Listed: maximum shift of a host atom, gap between filled and empty levels and outward shift of the neighbours of 16 point defects in crystals that contain cadmium. All values were calculated with PBEsol in VASP 6.6.1.

| crystal | crystal structure | defect | max. shift of a host atom (Å) | gap between filled and empty levels (eV) | mean outward shift of neighbours (Å) |
|---|---|---|---|---|---|
| Zn2Cd2SeS3 | P3m1 | S-on-Se antisite, cell of 32 atoms | 0.14 | 0.856 | −0.08 |
| MgZnCdO3 | Cm | Mg-on-Zn antisite, +1% biaxial strain in the (11-20) plane, cell of 24 atoms | 0.03 | 1.086 | −0.02 |
| CdHgSeS | R3m | Hg-on-Cd antisite, cell of 28 atoms | 0.03 | 0.000 | 0.02 |
| Mg2ZnCd2Te5 | Cm | Te vacancy (next to 1 Cd, 2 Mg and 1 Zn), cell of 29 atoms | 1.14 | 1.565 | −0.28 |
| Zn3Cd3SeS5 | P3m1 | Zn-on-Cd antisite (site 3 of 3), cell of 36 atoms | 0.17 | 0.546 | −0.16 |
| MgIn4CdO8 | F-43m | Mg-on-In antisite, cell of 28 atoms | 0.07 | 0.000 | −0.05 |
| Zn3Cd2Te4Se | R3m | Zn-on-Te antisite (site 4 of 4), cell of 30 atoms | 0.15 | 0.000 | −0.06 |
| MgGa3InCdO8 | R3m | In-on-Ga antisite, cell of 28 atoms | 0.15 | 1.859 | 0.12 |
| Na2CdSn | P6_3/mmc | Cd-on-Sn antisite, cell of 32 atoms | 0.04 | 0.000 | −0.04 |
| Cd3HgSe4 | Pm | Cd-on-Hg antisite, −1.2% biaxial strain in the (100) plane, cell of 32 atoms | 0.02 | 0.179 | −0.02 |
| CdTe | wurtzite | Cd-on-Te antisite, cell of 36 atoms | 0.17 | 0.000 | 0.04 |
| MgZnCd2S4 | P3m1 | S vacancy (next to 1 Cd and 3 Zn), cell of 31 atoms | 0.83 | 1.381 | −0.07 |
| Zn4Cd2Te3Se3 | P3m1 | Zn vacancy (site 1 of 4), cell of 35 atoms | 0.26 | 0.000 | −0.21 |
| MnCd4S5 | R3m | S vacancy (site 1 of 5), cell of 29 atoms | 0.68 | 0.388 | −0.42 |
| ZnCdTeSe | P3m1 | Zn vacancy, cell of 35 atoms | 0.26 | 0.000 | −0.18 |
| Cd4SeS3 | P3m1 | Cd vacancy (site 3 of 4), cell of 31 atoms | 0.32 | 0.000 | −0.14 |

Of all entries, the outward shift of the neighbours is largest for the In-on-Ga antisite in MgGa3InCdO8, at 0.12 Å, and smallest for the S vacancy in MnCd4S5, at −0.42 Å. Crystals with a larger maximum shift of a host atom mostly have a smaller outward shift of the neighbours. Against the tendency, the outward shift of the neighbours of the Cd-on-Te antisite in CdTe is larger than that of the Mg-on-In antisite in MgIn4CdO8 (0.04 Å against −0.05 Å), although the Cd-on-Te antisite in CdTe has the larger maximum shift of a host atom (0.17 Å against 0.07 Å). Averaged over the 3 crystals that contain oxygen, the outward shift of the neighbours is 0.02 Å. Over the remaining crystals it is −0.12 Å.